Values of surface energy, ionisation energy and band gap for films with (010) faces that contain antimony

In the following table, 12 films with (010) faces that contain antimony are compared by their surface energy, ionisation energy and band gap, as calculated with PBEsol in GPAW 26.7.0.

| crystal | crystal structure | film | surface energy (J/m²) | ionisation energy (eV) | band gap (eV) |
|---|---|---|---|---|---|
| Ga3SbAs2(010) | Imm2 | 18.5 Å | 0.686 | 4.59 | 0.5 |
| Al6Sb3As2P(010) | Cm | 12.5 Å | 0.627 | 4.98 | 0.6 |
| Sb4AsPS4(010) | Cm | 5.9 Å | 0.601 | 5.18 | 0.5 |
| Al2GaSb3(010) | Cm | 13.0 Å | 0.595 | 4.76 | 0.5 |
| Al2In3SbP4(010) | Cm | 4.1 Å | 0.574 | 5.53 | 1.6 |
| Al2CdSnSb4(010) | Cm | 11.2 Å | 0.515 | 4.74 | 0.4 |
| TlSn2SbO6(010) | Amm2 | 5.8 Å | 0.503 | 5.70 | 2.7 |
| ZnSb(010) | Pbca | 3.8 Å | 0.412 | 4.65 | 0.9 |
| MnSbS2Br(010) | C2/m | 7.6 Å | 0.362 | 5.13 | 0.7 |
| Bi2Sb2Te5Se(010) | Cm | 4.3 Å | 0.275 | 4.81 | 1.2 |
| Sn2Sb2Te4Se(010) | Cm | 12.2 Å | 0.227 | 4.41 | 0.3 |
| BiSbSe3(010) | Cc | 7.5 Å | 0.193 | 5.14 | 1.0 |

Within this set, the surface energy does not follow the band gap in any recognizable way. Among these crystals, Ga3SbAs2(010) shows the highest surface energy (0.686 J/m²), while BiSbSe3(010) shows the lowest (0.193 J/m²).